Here we look at 6 films that contain phosphorus. Their minimum direct gap, electron affinity and mean nearest-neighbour distance were calculated with RPBE, using SIESTA 5.4.2, and are collected in the table.

```
crystal        crystal structure    film  minimum direct gap (eV)  electron affinity (eV)  mean nearest-neighbour distance (Å)
ZnP2O6(001)                 C2/c   7.1 Å                    1.954                   4.497                                1.597
In3AsP2(010)                Imm2   6.4 Å                    0.998                   4.159                                2.624
GaAlP2(11-20)                R3m   7.8 Å                    1.817                   3.972                                2.380
InBP2(11-20)                 R3m   3.7 Å                    1.256                   3.948                                2.082
Ga3SbP2(010)                Imm2  18.2 Å                    0.605                   3.789                                2.467
Al2PN(11-20)                 R3m   6.9 Å                    1.458                   3.689                                1.996
```

The minimum direct gap ranges from 0.605 eV for Ga3SbP2(010) up to 1.954 eV for ZnP2O6(001). Crystals with a larger minimum direct gap mostly have a smaller mean nearest-neighbour distance. Check In3AsP2(010) and Ga3SbP2(010) for yourself. In3AsP2(010) has the larger minimum direct gap (0.998 eV, against 0.605 eV for Ga3SbP2(010)), yet its mean nearest-neighbour distance (2.624 Å) is larger than that of Ga3SbP2(010) (2.467 Å).